For 12 crystals of space group P3m1 that contain carbon, the Young's modulus and lattice parameter a were calculated with PET-OMAD-S using UPET, and the results are collected in the table.

| crystal | Young's modulus (GPa) | a (Å) |
|---|---|---|
| HfTiWC3 | 436.03 | 3.123 |
| Ti2VCN2 | 416.43 | 2.965 |
| Si4GeC5 | 392.50 | 3.109 |
| ZrNb2CN2 | 338.36 | 3.151 |
| Nb6WP5C2 | 304.07 | 3.164 |
| Ti3V3Al2C4 | 298.23 | 2.964 |
| Ti8VAlC3N3 | 233.82 | 2.981 |
| ZrWC | 204.37 | 3.119 |
| TaGaC2 | 137.33 | 3.386 |
| Nb2Si4Ge3C3 | 102.07 | 3.644 |
| GePb2C | 45.85 | 4.018 |
| GeSn2Pb4C | 22.22 | 4.369 |

A higher Young's modulus tended to go with a smaller lattice parameter a in this set. The tendency did not hold for HfTiWC3 and Ti3V3Al2C4. Although the Young's modulus of HfTiWC3 was higher (436.03 GPa, compared with 298.23 GPa), its lattice parameter a came out larger (3.123 Å, compared with 2.964 Å). Among the crystals in the table, 4 contain germanium. Their mean lattice parameter a came to 3.785 Å, while the remaining crystals averaged 3.107 Å.